The table lists the Fermi velocity, c-axis product of resistivity and mean free path, c-axis Drude plasma energy and lattice parameter a of 6 crystals with the hcp structure, calculated with PBE in SIESTA 5.4.2.

| crystal | mean Fermi velocity (×10⁵ m/s) | c-axis product of resistivity and mean free path (×10⁻¹⁶ Ω m²) | c-axis Drude plasma energy (eV) | a (Å) |
|---|---|---|---|---|
| Lu | 2.9 | 6.10 | 5.18 | 3.50 |
| Na | 11.2 | 14.00 | 6.21 | 3.72 |
| Pb | 11.1 | 8.42 | 8.55 | 3.54 |
| Ag | 13.6 | 9.11 | 8.93 | 2.95 |
| Os | 7.7 | 4.40 | 9.23 | 2.76 |
| Sn | 12.5 | 6.71 | 10.18 | 3.46 |

At 10.18 eV, the c-axis Drude plasma energy of Sn is the highest in the set. Lu has the lowest, 5.18 eV. A higher c-axis Drude plasma energy usually goes with a smaller lattice parameter a in this set. Compare Na and Lu. The c-axis Drude plasma energy of Na is higher, 6.21 eV against 5.18 eV, yet its lattice parameter a of 3.72 Å is larger than the 3.50 Å of Lu.